Films with (11-20) faces: electron affinity, ionisation energy and band gap

We calculated the electron affinity, ionisation energy and band gap of 8 films with (11-20) faces with TPSS in VASP, and the results are listed below. Before these calculations, all structures were relaxed with r2SCAN.

```
crystal,crystal structure,film,electron affinity (eV),ionisation energy (eV),band gap (eV)
Cd2TeSe(11-20),P3m1,8.9 Å,3.9,5.616,1.69
ScAlN2(11-20),P3m1,10.0 Å,1.8,4.146,2.30
NaSnP(11-20),P6_3mc,3.9 Å,2.9,3.801,0.88
GeSn2Te2Se(11-20),P3m1,6.4 Å,4.1,4.750,0.61
K2PtC2(11-20),P-3m1,5.1 Å,0.6,1.147,0.57
Cs2O(11-20),R-3m,14.4 Å,1.1,2.059,0.99
AlBN2(11-20),P3m1,7.1 Å,2.2,4.924,2.67
TiSi3C4(11-20),P3m1,7.8 Å,3.8,4.597,0.84
```

- Of all the crystals in the table, Cd2TeSe(11-20) has the highest ionisation energy at 5.616 eV, while K2PtC2(11-20) has the lowest ionisation energy at 1.147 eV.
- The electron affinity and the ionisation energy mostly go up together in this table: a larger electron affinity usually comes with a higher ionisation energy.
- TiSi3C4(11-20) goes against this: its electron affinity is larger than that of AlBN2(11-20) (3.8 eV against 2.2 eV), yet its ionisation energy is lower (4.597 eV against 4.924 eV).